Formation energy and volume per atom of crystals of three elements

Listed below are 16 crystals of three elements together with their formation energy and volume per atom. These values were obtained from calculations with MACE-MPA-0+D3(BJ) performed in MACE. Unlike the other columns, the mean atomic mass was derived from the formula of each crystal rather than calculated.

```
crystal	structure	formation energy (eV/atom)	volume per atom (Å³)	mean atomic mass (u)
AlIn2Se3	P1	-0.56	28.54	82.3
BiSeCl	Pnma	-0.81	27.69	107.8
GaIn3S4	Cm	-0.62	25.91	67.8
Bi5SbS9	Cm	-0.46	25.50	97.0
SiGeO4	Ima2	-2.33	20.68	27.5
HfPbO3	Cmcm	-2.79	13.98	86.7
Al3InO4	Amm2	-2.26	13.92	32.5
KH2N	P4_2/ncm	-0.51	12.88	13.8
HfTiO4	C2/m	-3.48	12.79	48.4
ZnSnO3	R3m	-1.61	12.08	46.4
ZrTiO4	Pnc2	-3.37	11.53	33.8
LaAlO3	I4/mcm	-3.58	10.93	42.8
YAl3N4	I4/mmm	-1.20	10.24	28.2
SiC2O6	C2	-1.66	8.84	16.5
MgSiO3	R-3	-2.98	8.84	20.1
ScBN2	Pmn2_1	-1.29	8.77	20.9
```

Of the crystals in the table, AlIn2Se3 had the largest volume per atom, at 28.54 Å³, and ScBN2 the smallest, at 8.77 Å³. A tendency was apparent for the volume per atom to be larger in crystals whose mean atomic mass was higher. This did not hold for ZnSnO3 and SiGeO4. The mean atomic mass of ZnSnO3, 46.4 u, exceeded that of SiGeO4, 27.5 u, but the volume per atom of ZnSnO3 was smaller, at 12.08 Å³ against 20.68 Å³. Among the crystals in the table, 3 contain indium. Their mean volume per atom was 22.79 Å³, while that of the others was 14.21 Å³.